## Computed formation energy and minimum optical phonon frequency for crystals of space group Pm

Each of the 8 crystals of space group Pm in the table was calculated with SevenNet-l3i5 using SevenNet 0.13.0, and the columns give their formation energy and minimum optical phonon frequency.

\begin{tabular}{lrr}
\hline
crystal & formation energy (eV/atom) & min. optical phonon at Γ (cm⁻¹) \\
\hline
Ni3PtSi2Ge2 & -0.466 & 83.94 \\
VCo2Ni2Si3 & -0.443 & 82.02 \\
Ni3PtSi2Sn2 & -0.426 & 81.11 \\
Zr4CoPt3Si4 & -1.092 & 80.13 \\
ZrTaW2Si4 & -0.353 & 79.14 \\
Ni3PtSi2Pb2 & -0.291 & 51.81 \\
Cd4Fe2Te3Se3 & -0.299 & 24.77 \\
AlCoCu & -0.200 & -100.19 \\
\hline
\end{tabular}

The highest formation energy in the table belongs to AlCoCu (-0.200 eV/atom), the lowest to Zr4CoPt3Si4 (-1.092 eV/atom). On the whole, the formation energy is lower where the minimum optical phonon frequency is higher. The trend does not hold for VCo2Ni2Si3 and Zr4CoPt3Si4. With 82.02 cm⁻¹, VCo2Ni2Si3 has the higher minimum optical phonon frequency (against 80.13 cm⁻¹ for Zr4CoPt3Si4), but its formation energy is higher: -0.443 eV/atom against -1.092 eV/atom. With 80.13 cm⁻¹ and 79.14 cm⁻¹, Zr4CoPt3Si4 and ZrTaW2Si4 are close in minimum optical phonon frequency, yet their formation energy is -1.092 eV/atom and -0.353 eV/atom respectively. A negative entry in this table should not be read as a frequency below zero. By convention it marks an imaginary frequency, and an imaginary frequency tells us that the structure is not stable in this form.